Computed lattice parameter a, density and density of states at the Fermi level for a set of crystals of space group R3m

This section turns to 12 crystals of space group R3m, whose lattice parameter a, density and density of states at the Fermi level were computed with PBE as implemented in VASP 6.6.1 and are listed in the table that follows. It should be kept in mind that the mean atomic mass is determined by the formula and is not an outcome of the calculations.

| crystal | a (Å) | density (g/cm³) | DOS at the Fermi level (states/eV per atom) | mean atomic mass (u) |
|---|---|---|---|---|
| Si3Ge2Sn3 | 4.2500 | 4.48 | 0.04 | 73 |
| SnGeSiC | 3.7143 | 5.05 | 0.04 | 58 |
| SiGePbC | 3.8700 | 6.48 | 0.08 | 80 |
| GaInSbAs | 4.3861 | 5.26 | 0.11 | 95 |
| Ga2In2Sb3P | 4.4296 | 5.14 | 0.11 | 96 |
| Ge3C | 3.6631 | 5.36 | 0.14 | 57 |
| Si3C | 3.4055 | 2.70 | 0.18 | 24 |
| ZnSiAsP | 3.8988 | 3.95 | 0.27 | 50 |
| ZrSiGeC | 3.7300 | 4.49 | 0.30 | 51 |
| TaSiGeC | 3.4916 | 7.18 | 0.42 | 73 |
| ZnSiSbP | 4.0335 | 4.29 | 0.54 | 62 |
| ZnSiBiP | 4.0623 | 5.50 | 0.67 | 83 |

The density of states at the Fermi level offers little guidance as to the mean atomic mass here, since the two show no clear connection across the table. A steady rise in the density of states at the Fermi level is found along ZnSiAsP 0.27 states/eV per atom, ZnSiSbP 0.54 states/eV per atom, ZnSiBiP 0.67 states/eV per atom, where one element is exchanged for the next one down its group. Averaging the density of states at the Fermi level separately gives 0.49 states/eV per atom for the 3 crystals that contain zinc and 0.16 states/eV per atom for the rest of the table.